Density of states near the Fermi level, change in volume per atom and distance to the site's neighbours of point defects in crystals that contain yttrium

Listed are 8 point defects in crystals that contain yttrium and their density of states near the Fermi level, change in volume per atom and distance to the site's neighbours. The calculations used PBEsol and were carried out in Quantum ESPRESSO 7.5.

\begin{tabular}{lrrrrr}
\hline
crystal & crystal structure & defect & DOS within 0.4 eV of the Fermi level (states/eV per atom) & change in volume (\%) & mean distance to neighbours (Å) \\
\hline
YNi2B2C & I4/mmm & 25\% Cu & 0.450 & 1.6 & 2.14 \\
YSc5N6 & P-3m1 & Al-doped, cell of 36 atoms & 0.037 & -1.2 & 2.18 \\
YSc2N3 & P-3m1 & O-doped, cell of 24 atoms & 0.087 & -0.6 & 2.34 \\
YCo5 & P6/mmm & 3.33\% Fe & 1.335 & 0.3 & 2.41 \\
YRu2Si2 & I4/mmm & Sb-doped, cell of 25 atoms & 0.505 & 2.5 & 2.55 \\
YB6 & Pm-3m & La-doped, cell of 28 atoms & 0.121 & 1.1 & 3.01 \\
Y4Ge3 & I-43d & 16.7\% As & 0.591 & -0.9 & 3.03 \\
YZn & CsCl type & Li-doped, cell of 32 atoms & 0.925 & 0.6 & 3.10 \\
\hline
\end{tabular}

Knowing the density of states near the Fermi level of a crystal here says little about its change in volume per atom.